## Table of volume per atom and effective hole mass for crystals that contain selenium

Listed here are 12 crystals that contain selenium with their volume per atom and effective hole mass. These are calculated values, obtained with r2SCAN in GPAW, not measurements.

| crystal | structure | volume per atom (Å³) | hole mass (mₑ) |
|---|---|---|---|
| BeCdSeS | P3m1 | 21.02 | 0.442 |
| TiZnCu2Se4 | I-42m | 21.99 | 1.560 |
| ZnSe | zinc blende | 22.59 | 0.281 |
| Na6ZnSe2S2 | Cmc2_1 | 22.75 | 0.745 |
| Zn4TeSe2S | P3m1 | 23.14 | 0.315 |
| LiGaSe2 | Pna2_1 | 23.59 | 0.597 |
| SrMgSe2 | P4/mmm | 26.41 | 0.384 |
| ZnCd2HgSe4 | P3m1 | 27.42 | 0.194 |
| Li2Se | Pn-3m | 27.92 | 3.066 |
| Mg2Cd2Te2SeS | Pmm2 | 29.74 | 0.373 |
| Tl3AsSe3 | R3m | 29.91 | 0.431 |
| Tl3BiSe3 | R3m | 31.83 | 0.415 |

In this table the volume per atom and the effective hole mass show no clear relation to each other. The volume per atom ranges from 21.02 Å³ for BeCdSeS to 31.83 Å³ for Tl3BiSe3. Of the crystals listed, 5 contain zinc. Their mean volume per atom is 23.58 Å³, while that of the others is 27.20 Å³.